This page collects the calculated density, minimum optical phonon frequency, volume per atom and maximum zone-centre phonon frequency without LO shift of 17 crystals of two elements, obtained with rev-vdW-DF2 in CP2K.

```
crystal     structure  density (g/cm³)  min. optical phonon at Γ (cm⁻¹)  volume per atom (Å³)  max. phonon at Γ, no LO shift (cm⁻¹)
VC           P6_3/mmc            4.963                            326.1                10.531                                   723
NbN           WC type            8.091                            512.6                10.971                                   537
CoGe            P2_13            8.700                            132.6                12.556                                   289
TaC          P6_3/mmc           12.319                            172.0                13.005                                   702
TaP            I4_1md           11.136                            138.8                15.801                                   407
TiAl           P4/mmm            3.856                            255.4                16.116                                   304
TaAg           P4/nmm           13.411                            111.4                17.880                                   163
Ta2Si    antifluorite           11.810                            116.3                18.278                                   359
Cu3P        ReO3 type            4.311                            −60.5                21.341                                   423
NbSe2       CdI2 type            6.325                            144.4                21.951                                   300
NiHg4           Im-3m           12.363                             36.3                23.130                                   200
SiGe7           P-4m2            4.719                             65.0                23.599                                   369
NiTe2       CdI2 type            7.317                             81.8                23.744                                   211
SiSe2            Ibam            3.658                             54.2                28.151                                   482
LaSn3      Cu3Au type            7.090                             53.1                28.984                                   133
LaPb3      Cu3Au type           10.074                             55.8                31.340                                   110
BaSn2       CdI2 type            5.661                             87.6                36.640                                   143
```

Where the minimum optical phonon frequency is higher, the volume per atom is usually smaller. One exception is BaSn2 compared with Cu3P: a higher minimum optical phonon frequency (87.6 cm⁻¹ against −60.5 cm⁻¹), but a larger volume per atom (36.640 Å³ against 21.341 Å³). The largest volume per atom belongs to BaSn2 at 36.640 Å³, the smallest volume per atom to VC at 10.531 Å³.

In this table a negative frequency denotes an imaginary mode. Its presence means the structure is unstable as given.